We calculated the cohesive energies of 6 crystals with the zinc-blende structure with PBEsol in VASP 6.6.1 and give the results in the table. These values rest on structures relaxed earlier with HSE06. The column for mean atomic mass is taken from the formula alone.

```
crystal,mean atomic mass (u),cohesive energy (eV/atom)
GaSb,95.74,3.204
CdSe,95.69,2.664
CdS,72.23,2.910
MgSe,51.64,3.568
GaP,50.35,3.889
MgS,28.18,3.950
```

As a tendency, the crystals with the higher cohesive energies are those with the lower mean atomic masses, with some exceptions. Compare GaSb and CdSe: the cohesive energy is 3.204 eV/atom for GaSb and 2.664 eV/atom for CdSe, while the mean atomic mass is 95.74 u and 95.69 u. So here the higher cohesive energy goes with the higher mean atomic mass.